Computed shear modulus, effective hole mass and elastic constant C13 of crystals of three elements

The table lists 13 crystals of three elements together with their shear modulus, effective hole mass and elastic constant C13. All values were calculated with LDA in CP2K.

```
crystal           shear modulus (GPa)  hole mass (mₑ)  C13 (GPa)
AlGa4As5 (I-4)                  45.24             0.1       52.8
GaAlSb2 (P3m1)                  32.61             0.1       25.4
Al2InSb3 (P3m1)                 28.59             0.1       28.6
Al2InAs3 (P3m1)                 36.83             0.2       36.7
Si5GeSn2 (P-42m)                51.19             0.2       51.4
Al3SbAs2 (P3m1)                 38.39             0.2       34.0
AlInP2 (P-4m2)                  40.38             0.2       61.6
GaInS2 (P-6m2)                  20.10             0.3       13.8
KInSe2 (I4/mcm)                 16.51             0.7       11.8
Ca2PBr (P-6m2)                  11.78             0.8        9.6
CdH2O2 (P-3m1)                  27.06             1.0       35.2
ZrPCl (P3m1)                    23.48             1.1       10.1
SiSnS4 (P-4m2)                  19.32             1.1       17.8
```

Compare the columns for elastic constant C13 and shear modulus. Where the elastic constant C13 is higher, the shear modulus is mostly higher too. Not every pair fits. Compare AlInP2 (elastic constant C13 61.6 GPa, shear modulus 40.38 GPa) with Si5GeSn2 (elastic constant C13 51.4 GPa, shear modulus 51.19 GPa). The elastic constant C13 is higher for AlInP2, and yet the shear modulus is lower. The 6 crystals that contain aluminium have a mean elastic constant C13 of 39.9 GPa. For the rest, the mean is 21.4 GPa. The elastic constant C13 is highest for AlInP2 (61.6 GPa) and lowest for Ca2PBr (9.6 GPa).